The following table gives the volume per atom and band gap of 9 crystals that contain thallium. Every value in it was calculated with optB88-vdW in VASP.

| crystal | structure | volume per atom (Å³) | band gap (eV) |
|---|---|---|---|
| Lu3TlC | Pm-3m | 21.540 | 0.0 |
| Sc3TlC | Pm-3m | 18.638 | 0.0 |
| ZnTlAsSe | R3m | 27.875 | 0.0 |
| KTlBr2 | P-3m1 | 36.154 | 3.2 |
| TlI | Cmcm | 39.694 | 2.1 |
| Y3TlC | Pm-3m | 23.514 | 0.0 |
| Lu2TlAg | Heusler | 23.945 | 0.0 |
| ScTlS2 | P6_3/mmc | 23.199 | 0.9 |
| Tl2BrCl | P4/mmm | 30.054 | 1.9 |

Of the crystals in the table, TlI has the largest volume per atom (39.694 Å³) and Sc3TlC the smallest (18.638 Å³). Where the volume per atom is larger, the band gap is mostly larger as well. Compare ZnTlAsSe and ScTlS2. The volume per atom is 27.875 Å³ for ZnTlAsSe and 23.199 Å³ for ScTlS2, the band gap 0.0 eV and 0.9 eV. Here the crystal with the larger volume per atom has the smaller band gap, contrary to the trend. Among the 3 crystals that contain carbon, the volume per atom averages 21.231 Å³. Among the others it averages 30.154 Å³.